Table of change in volume per atom, maximum gap near the Fermi level and substitution energy for point defects in crystals that contain cadmium

We calculate the change in volume per atom, maximum gap near the Fermi level and substitution energy of 14 point defects in crystals that contain cadmium with r2SCAN, using VASP 6.6.1, and collect the results in the table below.

| crystal | crystal structure | defect | change in volume (%) | max. gap near the Fermi level (eV) | substitution energy (eV) |
|---|---|---|---|---|---|
| CdP2 | Pna2_1 | Au-doped, cell of 24 atoms | -1.720 | 1.486 | 1.0 |
| Mg2Cd4TeSe5 | P3m1 | Be-doped, cell of 48 atoms | -1.528 | 0.767 | 1.8 |
| CdTe | zinc blende | Li-doped, cell of 32 atoms | -1.143 | 1.334 | -0.1 |
| CsCd4As3 | P4/mmm | Rb-doped, cell of 32 atoms | -0.747 | 0.580 | 0.2 |
| Cd3HgSeS3 | R3m | Al-doped, cell of 32 atoms | -0.685 | 0.799 | -1.4 |
| CdSiAs2 | I-42d | Ag-doped, cell of 32 atoms | -0.560 | 1.036 | 1.2 |
| Al2CdSO3 | R-3m | Ag-doped, cell of 28 atoms | -0.518 | 1.555 | 2.3 |
| MgCdC2O6 | R-3 | Li-doped, cell of 40 atoms | 0.274 | 4.280 | 3.9 |
| CdGeP2 | I-42d | As-doped, cell of 32 atoms | 0.749 | 1.159 | 0.1 |
| CdSiP2 | I-42d | Ga-doped, cell of 32 atoms | 0.857 | 1.596 | 0.7 |
| RbScCdN2 | P-4m2 | Cs-doped, cell of 30 atoms | 1.016 | 0.645 | 0.0 |
| Cd2SeS | P3m1 | Te-doped, cell of 36 atoms | 1.168 | 0.863 | 0.6 |
| CdSe | zinc blende | Bi-doped, cell of 32 atoms | 2.736 | 1.248 | 2.5 |
| ZnCdO2 | R3m | Cl-doped, cell of 28 atoms | 3.680 | 0.370 | 1.4 |

This set of crystals shows no clear link between change in volume per atom and substitution energy. Of all entries, Cl-doped ZnCdO2 shows the largest change in volume per atom (3.680 %) and Au-doped CdP2 the smallest (-1.720 %). For the defect energies, we use neutral defects and exchange atoms with the pure elements.